### Results for crystals of space group P-6m2: formation energy, elastic constant C13 and Debye temperature

Here we have 11 crystals of space group P-6m2. Their formation energy, elastic constant C13 and Debye temperature were computed with r2SCAN, using the unnamed code.

| crystal | formation energy (eV/atom) | C13 (GPa) | elastic Debye temperature (K) |
|---|---|---|---|
| K2ZnCdSb2 | -0.49 | 8 | 212.21 |
| K2ZnCdP2 | -0.50 | 11 | 301.63 |
| TiAl2Cu | -0.26 | 74 | 550.26 |
| Cu3Ag3Sn2 | 0.11 | 83 | 245.32 |
| NbAlC2 | 0.03 | 105 | 733.52 |
| TiNb2CN2 | -1.06 | 107 | 712.94 |
| Nb2AsP | -0.95 | 138 | 509.47 |
| TiNbCo6 | -0.03 | 142 | 548.34 |
| TaMoC2 | -0.26 | 151 | 607.79 |
| TaNbP2 | -1.06 | 151 | 497.82 |
| NbAlWC | -0.33 | 156 | 510.46 |

Among the crystals that contain phosphorus, 3 in number, the mean formation energy is -0.84 eV/atom. For the other crystals it is -0.29 eV/atom. There is no obvious pattern linking the formation energy to the Debye temperature in these results.

Not every crystal in this list is known to be makeable, and some exist only on paper. Calculations of this kind cannot settle that.